Density, formation energy and mean nearest-neighbour distance for a set of crystals that contain iron

In UPET, we ran PET-OMat-S+D3(BJ) calculations on 9 crystals that contain iron. The table holds the resulting density, formation energy and mean nearest-neighbour distance. The mean atomic mass in the table is not a result of the calculations. It follows directly from the chemical formula.

```json
[
  {"crystal": "FeSeS", "structure": "P2_12_12", "density (g/cm³)": 6.3, "mean atomic mass (u)": 55.6, "formation energy (eV/atom)": -0.57, "mean nearest-neighbour distance (Å)": 2.242},
  {"crystal": "FeSe2", "structure": "Pnnm", "density (g/cm³)": 7.4, "mean atomic mass (u)": 71.3, "formation energy (eV/atom)": -0.46, "mean nearest-neighbour distance (Å)": 2.337},
  {"crystal": "NbFeSb", "structure": "half-Heusler", "density (g/cm³)": 8.8, "mean atomic mass (u)": 90.2, "formation energy (eV/atom)": -0.37, "mean nearest-neighbour distance (Å)": 2.554},
  {"crystal": "TaFeSb", "structure": "half-Heusler", "density (g/cm³)": 11.6, "mean atomic mass (u)": 119.5, "formation energy (eV/atom)": -0.33, "mean nearest-neighbour distance (Å)": 2.552},
  {"crystal": "Fe2Si3", "structure": "P-4c2", "density (g/cm³)": 5.6, "mean atomic mass (u)": 39.2, "formation energy (eV/atom)": -0.51, "mean nearest-neighbour distance (Å)": 2.198},
  {"crystal": "VFeSb", "structure": "half-Heusler", "density (g/cm³)": 8.1, "mean atomic mass (u)": 76.2, "formation energy (eV/atom)": -0.24, "mean nearest-neighbour distance (Å)": 2.477},
  {"crystal": "Ga3Fe", "structure": "P4_2/mnm", "density (g/cm³)": 7.1, "mean atomic mass (u)": 66.3, "formation energy (eV/atom)": -0.25, "mean nearest-neighbour distance (Å)": 2.357},
  {"crystal": "FeS2", "structure": "Pnnm", "density (g/cm³)": 5.0, "mean atomic mass (u)": 40.0, "formation energy (eV/atom)": -0.75, "mean nearest-neighbour distance (Å)": 2.210},
  {"crystal": "FeSeS", "structure": "P2/m", "density (g/cm³)": 6.3, "mean atomic mass (u)": 55.6, "formation energy (eV/atom)": -0.56, "mean nearest-neighbour distance (Å)": 2.266}
]
```

Crystals with a higher formation energy tend to have a higher density as well. One exception is VFeSb, whose formation energy of -0.24 eV/atom is higher than the -0.33 eV/atom of TaFeSb, whilst its density, 8.1 g/cm³, is lower than 11.6 g/cm³. The tendency is broken once more by Ga3Fe and NbFeSb. Although the formation energy of Ga3Fe is higher (-0.25 eV/atom against -0.37 eV/atom), the density of Ga3Fe is lower, with 7.1 g/cm³ against 8.8 g/cm³. Averaged over the 3 crystals that contain sulfur, the formation energy comes to -0.63 eV/atom. The other crystals average -0.36 eV/atom. Moving one element down its group does not shift the formation energy in a single direction, as the series VFeSb -0.24 eV/atom, NbFeSb -0.37 eV/atom, TaFeSb -0.33 eV/atom shows.